### Data on crystals that contain chromium: density, mean nearest-neighbour distance and net spin moment per atom

This table collects calculated density, mean nearest-neighbour distance and net spin moment per atom for 9 crystals that contain chromium, obtained with PBE as implemented in SIESTA 5.4.2. The column of mean atomic mass derives from the chemical formula rather than from the calculations.

| crystal | structure | mean atomic mass (u) | density (g/cm³) | mean nearest-neighbour distance (Å) | net moment per atom (μB) |
|---|---|---|---|---|---|
| CrIr3 | Cu3Au type | 157.16 | 18.792 | 2.6980 | 0.32 |
| NaCrTeS4 | P2/m | 47.26 | 3.242 | 2.5372 | 0.43 |
| CrSe | wurtzite | 65.48 | 4.359 | 2.5302 | 2.00 |
| ZrCrCN | Cm | 42.31 | 6.511 | 2.1698 | 0.00 |
| HfCrCN | Cm | 64.13 | 9.997 | 2.1622 | 0.00 |
| Zr2HfCrN4 | P4mm | 58.62 | 8.445 | 2.1619 | 0.37 |
| Ba2MnCrO6 | P4/mmm | 47.76 | 6.424 | 2.1265 | 0.50 |
| Rb2CrF6 | Fm-3m | 37.44 | 3.475 | 2.1187 | 0.22 |
| TiCrCN | Cm | 31.47 | 5.580 | 2.0854 | 0.00 |

Crystals with a larger mean nearest-neighbour distance mostly have a higher mean atomic mass as well. This does not hold for NaCrTeS4 and HfCrCN. The mean nearest-neighbour distance of NaCrTeS4 is larger (2.5372 Å against 2.1622 Å), while its mean atomic mass is lower (47.26 u against 64.13 u). Replacing one element by the next heavier member of its group does not move the mean nearest-neighbour distance consistently one way: TiCrCN 2.0854 Å, ZrCrCN 2.1698 Å, HfCrCN 2.1622 Å.